The table lists the lattice parameter a, minimum optical phonon frequency and maximum zone-centre phonon frequency without LO shift of 6 crystals of space group P-42m. All values were calculated with SevenNet-l3i5+D3(BJ) in SevenNet 0.13.0.

```
crystal    a (Å)  min. optical phonon at Γ (cm⁻¹)  max. phonon at Γ, no LO shift (cm⁻¹)
ScAlB2N4    4.06                              212                                   858
Y2ScAlN4    4.97                              125                                   600
ZrTiNb2O8   5.02                               77                                   659
Y2GaInN4    5.08                              106                                   607
GaInB2N4    4.05                              165                                   849
ScAlGa2N4   4.59                              172                                   703
```

The minimum optical phonon frequency and the lattice parameter a tend to move in opposite directions. This holds for most entries. ScAlB2N4 does not fit this pattern when set beside GaInB2N4. Its minimum optical phonon frequency is higher, 212 cm⁻¹ against 165 cm⁻¹. Its lattice parameter a is larger, 4.06 Å against 4.05 Å. No crystal in the table exceeds the lattice parameter a of Y2GaInN4, which is 5.08 Å. None falls below that of GaInB2N4, which is 4.05 Å.